Here 6 films that contain tin are set side by side by their minimum direct gap and ionisation energy. Every value was computed with LDA using GPAW 26.7.0. These calculations started from structures already relaxed with PBEsol.

```
crystal	crystal structure	film	minimum direct gap (eV)	ionisation energy (eV)
SnF2(001)	P4_12_12	12.4 Å	4.0	5.699
Sn2TeS(010)	Cm	8.5 Å	0.7	4.648
Ge2SnTe2Se(010)	Cm	10.4 Å	0.6	4.704
SnO2(100)	P4_2/mnm	9.5 Å	1.4	8.151
HfSnS3(010)	Pnma	7.4 Å	1.6	6.145
Si3GeSn2(100)	Imm2	4.1 Å, H-capped	1.3	4.988
```

In most cases, the crystals with the larger minimum direct gap are also the ones with the higher ionisation energy. The comparison between SnF2(001) and SnO2(100) breaks the pattern. The minimum direct gap is 4.0 eV for SnF2(001) and 1.4 eV for SnO2(100), but the ionisation energy of SnF2(001), 5.699 eV, is lower than the 8.151 eV found for SnO2(100).